**Summary of volume per atom, band gap and density for crystals that contain barium**

Below are the volume per atom, band gap and density of 15 crystals that contain barium, as calculated using TM in VASP. The mean atomic mass is derived from the formula, not from the calculations.

```
crystal            structure  volume per atom (Å³)  band gap (eV)  mean atomic mass (u)  density (g/cm³)
Ba2ZrTiSe6             Fm-3m                26.885           0.00                 88.76             5.48
BaZnSi              P6_3/mmc                26.006           0.00                 76.93             4.91
Ba2ZrTiS6              Fm-3m                23.507           0.15                 60.61             4.28
BaTiGaIr               F-43m                18.972           0.00                111.78             9.78
Ba2SnO4               I4/mmm                16.498           2.90                 65.34             6.58
Ba2LaTaO6               C2/m                16.141           3.63                 69.05             7.10
BaPbO3      cubic perovskite                15.988           0.00                 78.51             8.15
Ba2ScZrO6              Fm-3m                14.810           0.00                 50.68             5.68
Ba2ScHfO6              Fm-3m                14.603           0.00                 59.41             6.76
Ba2AgSbO6               I4/m                14.513           0.76                 60.03             6.87
Ba2ScSnO6              Fm-3m                14.487           0.00                 53.43             6.12
BaSrAgSbO6               I-4                14.017           0.87                 55.06             6.52
Ba2ZrTiO6               P4mm                13.941           2.48                 50.97             6.07
Ba2HfTiO6               P4mm                13.719           2.54                 59.70             7.23
Ba2ScTiO6              Fm-3m                13.692           0.00                 46.35             5.62
```

On the whole, crystals with a larger volume per atom also have a higher mean atomic mass. Ba2ScZrO6 and Ba2HfTiO6 are an exception: the volume per atom of Ba2ScZrO6 is larger (14.810 Å³ against 13.719 Å³), but its mean atomic mass of 50.68 u is lower than that of Ba2HfTiO6 (59.70 u). Another departure from the trend is seen with Ba2ZrTiS6 and BaPbO3. The volume per atom of Ba2ZrTiS6 is larger than that of BaPbO3 (23.507 Å³ against 15.988 Å³), but the mean atomic mass of Ba2ZrTiS6 is lower, at 60.61 u compared with 78.51 u. The series Ba2ScTiO6 13.692 Å³, Ba2ScZrO6 14.810 Å³, Ba2ScHfO6 14.603 Å³ moves one element down its group, and the volume per atom changes direction along the way.